Calculated values (PET-OMAD-S, UPET) of the lattice parameter a and Debye temperature are listed for 7 crystals with the rock-salt structure.

| crystal | a (Å) | elastic Debye temperature (K) |
|---|---|---|
| TaN | 4.374 | 478.7 |
| LuN | 4.664 | 474.7 |
| TaP | 5.017 | 319.6 |
| ZnTe | 5.660 | 207.3 |
| NaBr | 5.934 | 216.2 |
| InTe | 6.147 | 170.3 |
| SrSe | 6.197 | 255.2 |

Debye temperature and lattice parameter a mostly run opposite: a higher Debye temperature usually means a smaller lattice parameter a. This does not hold for SrSe and ZnTe. The Debye temperature of SrSe, 255.2 K, exceeds the 207.3 K of ZnTe, but the lattice parameter a of SrSe is larger: 6.197 Å against 5.660 Å. Debye temperature: maximum 478.7 K (TaN), minimum 170.3 K (InTe).